The table lists the volume per atom and Fermi velocity of 8 crystals that contain yttrium, calculated with LAK in VASP 6.6.1. No calculation is needed for the mean atomic mass, which follows from the formula.

| crystal | structure | mean atomic mass (u) | volume per atom (Å³) | mean Fermi velocity (×10⁵ m/s) |
|---|---|---|---|---|
| YB2 | P6/mmm | 36.84 | 12.319 | 6.585 |
| YNiC2 | Amm2 | 42.91 | 12.493 | 3.982 |
| YSi2 | P6/mmm | 48.36 | 19.169 | 7.590 |
| YGa2 | P6/mmm | 76.12 | 21.526 | 6.971 |
| YS | rock salt | 60.48 | 21.763 | 8.836 |
| YCu | CsCl type | 76.23 | 21.984 | 6.122 |
| YSe | rock salt | 83.94 | 24.770 | 8.467 |
| YHg | CsCl type | 144.75 | 26.776 | 5.334 |

YHg has the largest volume per atom in the table, 26.776 Å³, and YB2 the smallest, 12.319 Å³. The volume per atom tends to be larger where the mean atomic mass is higher. Counterexample: YGa2 and YS. Mean atomic mass: 76.12 u and 60.48 u. Volume per atom: 21.526 Å³ and 21.763 Å³. So YGa2 has the higher mean atomic mass and yet the smaller volume per atom.